## Computed work function and surface energy for films that contain tellurium

We report here the work function and surface energy of 20 films that contain tellurium, each calculated with PBEsol in Quantum ESPRESSO.

| crystal | crystal structure | film | work function (eV) | surface energy (J/m²) |
|---|---|---|---|---|
| TaTe2(010) | C2/m | 7.2 Å | 4.912 | 0.736 |
| Pb2TeSe(11-20) | R-3m | 6.6 Å | 4.451 | 0.542 |
| Sn5Te4Se(11-20) | R-3m | 6.6 Å | 4.353 | 0.489 |
| Sn2TeSe(11-20) | R-3m | 6.5 Å | 4.321 | 0.517 |
| TaNbTe8(100) | P422 | 13.0 Å | 4.724 | 0.163 |
| IrTe2(010) | C2/m | 8.0 Å | 4.874 | 1.119 |
| ReTeS(001) | F-43m | 10.0 Å | 4.675 | 0.647 |
| PdPtTe2(11-20) | R3m | 8.0 Å | 4.874 | 0.799 |
| ZrGeTe(100) | P4/nmm | 3.9 Å | 4.459 | 0.954 |
| ZrSiTe(100) | P4/nmm | 3.7 Å | 4.511 | 1.107 |
| InMo3Te3(0001) | P6_3/m | 11.4 Å | 4.549 | 0.917 |
| TeSe(110) | P4/mmm | 14.3 Å | 4.691 | 0.245 |
| LaTe(001) | rock salt | 9.6 Å | 2.787 | 0.460 |
| Sb2Te3(100) | Immm | 4.3 Å | 4.207 | 0.303 |
| ZrTe(11-20) | NiAs type | 7.4 Å | 3.808 | 1.044 |
| GaIn4Te5(100) | C2/m | 6.2 Å | 4.151 | 0.379 |
| Cu2GeTe3(100) | Imm2 | 8.5 Å | 4.901 | 0.373 |
| GeTe(10-10) | NiAs type | 14.7 Å | 4.323 | 0.344 |
| PdPtTe4(001) | P2_1/c | 13.3 Å | 4.616 | 0.398 |
| CoTe2(010) | Pnnm | 9.3 Å | 4.796 | 0.552 |

The work function ranges from 2.787 eV for LaTe(001) to 4.912 eV for TaTe2(010). For these crystals, knowing the surface energy gives little indication of the work function.